Using SIESTA with PBEsol+D3, the band gap, surface energy and electron affinity were calculated for 6 films that contain tellurium. The table below shows what came out.

```
crystal          crystal structure    film  band gap (eV)  surface energy (J/m²)  electron affinity (eV)
HgTe(10-10)               wurtzite  16.0 Å           0.69                  0.349                     4.3
ZnHg2Te3(010)                 Imm2  13.8 Å           0.90                  0.346                     4.2
Hg5TeSe4(100)                I-4m2   4.4 Å           1.33                  0.361                     4.0
Zn3Te2Se(11-20)               P3m1   8.5 Å           1.94                  0.494                     3.5
CdTe(110)              zinc blende   4.6 Å           2.19                  0.381                     3.2
HgCdTe2(100)                Pmn2_1   4.6 Å           2.30                  0.379                     3.1
```

The surface energy spans a range from 0.346 J/m² for ZnHg2Te3(010) up to 0.494 J/m² for Zn3Te2Se(11-20). These are the lowest and highest values in the table. In this table, a larger band gap mostly comes with a higher surface energy. We should read this as a tendency, since not every pair of crystals follows it. One exception is given by HgCdTe2(100) and Zn3Te2Se(11-20), with values of band gap of 2.30 eV and 1.94 eV and values of surface energy of 0.379 J/m² and 0.494 J/m². Here the crystal with the larger band gap, HgCdTe2(100), has the lower surface energy.